### Crystals that contain nickel: elastic constant C33, Young's modulus and elastic constant C44

Below are 10 crystals that contain nickel. For each one, the table shows the elastic constant C33, Young's modulus and elastic constant C44 that come out of our MACE-MPA-0 calculations in MACE.

| crystal | C33 (GPa) | Young's modulus (GPa) | C44 (GPa) |
|---|---|---|---|
| Co4Ni3Cu (P-4m2) | 300.3 | 267.05 | 138.99 |
| FeNi4Ir2Ge (P4/mmm) | 330.7 | 235.25 | 124.24 |
| Fe2CoNi2 (I4mm) | 212.0 | 169.68 | 119.39 |
| ZrNiSi4 (R-3m) | 247.5 | 155.42 | 77.88 |
| NiPd2PtSi4 (P4mm) | 346.2 | 164.74 | 69.34 |
| Ni3IrSi8 (P4/mmm) | 226.2 | 126.20 | 53.98 |
| Zn2Ni3Pd3N2 (P4mm) | 261.5 | 142.79 | 39.95 |
| MgAlNi6C2 (P4/mmm) | 294.4 | 158.86 | 35.70 |
| Ni3Ag3Sn2 (P-6m2) | 162.7 | 84.56 | 33.05 |
| Ni3Sn2IN (R3m) | 148.4 | 55.71 | 25.79 |

Of all these crystals, Ni3Sn2IN shows the lowest Young's modulus at 55.71 GPa, while Co4Ni3Cu reaches 267.05 GPa, the highest Young's modulus here. The table shows a clear tendency. Crystals whose elastic constant C44 is higher mostly have a Young's modulus that is higher too. Take Ni3IrSi8 and MgAlNi6C2. The elastic constant C44 of Ni3IrSi8 is higher, 53.98 GPa against 35.70 GPa, but its Young's modulus, 126.20 GPa, is lower than that of MgAlNi6C2, 158.86 GPa.